**Computed band gaps for a set of crystals that contain hydrogen**

The 6 crystals that contain hydrogen below are listed with their band gaps, computed by revPBE in VASP. Structures: relaxed with PBE prior to these calculations. The column of mean atomic mass is obtained directly from the composition.

| crystal | structure | mean atomic mass (u) | band gap (eV) |
|---|---|---|---|
| CsPH2O4 | P2_1/m | 28.74 | 5.3 |
| CsRbP2H4O8 | Pm | 25.77 | 5.3 |
| RbPH2O4 | P2_1/m | 22.81 | 5.3 |
| Y2GaH9 | P-3m1 | 21.38 | 2.3 |
| Sc2GaH9 | P-3m1 | 14.06 | 2.1 |
| Al2GaH9 | P-3m1 | 11.06 | 0.0 |

Crystals with a larger band gap tend to have a higher mean atomic mass.

With revPBE, calculated band gaps usually fall below the measured values.